## Films with (11-20) faces and their calculated mean nearest-neighbour distance and surface energy

For 9 films with (11-20) faces, we calculated the mean nearest-neighbour distance and surface energy with PBEsol, using VASP, and collect the results in the following table.

| crystal | crystal structure | film | mean nearest-neighbour distance (Å) | surface energy (J/m²) |
|---|---|---|---|---|
| ZnCdHgTe3(11-20) | P3m1 | 9.0 Å | 2.684 | 0.2 |
| AgBiPI(11-20) | R3m | 6.1 Å | 2.619 | 0.3 |
| HgSe(11-20) | wurtzite | 8.7 Å | 2.591 | 0.2 |
| Hg2AsI(11-20) | R3m | 6.7 Å | 2.589 | 0.1 |
| SrGaCu2(11-20) | R-3m | 8.5 Å | 2.569 | 1.1 |
| V2AlC(11-20) | P6_3/mmc | 7.2 Å | 2.122 | 3.2 |
| AlBAs2(11-20) | R3m | 5.5 Å | 2.087 | 0.6 |
| MgZnCdO3(11-20) | P3m1 | 10.0 Å | 1.966 | 0.9 |
| MgAlInO4(11-20) | R3m | 8.2 Å | 1.914 | 1.3 |

Among the crystals in the table, ZnCdHgTe3(11-20) has the largest mean nearest-neighbour distance (2.684 Å) and MgAlInO4(11-20) has the smallest mean nearest-neighbour distance (1.914 Å). In most cases, a larger mean nearest-neighbour distance goes together with a lower surface energy. A comparison of AgBiPI(11-20) with Hg2AsI(11-20) runs against this tendency: AgBiPI(11-20) has a larger mean nearest-neighbour distance (2.619 Å against 2.589 Å), and yet its surface energy, 0.3 J/m², is higher than the 0.1 J/m² of Hg2AsI(11-20).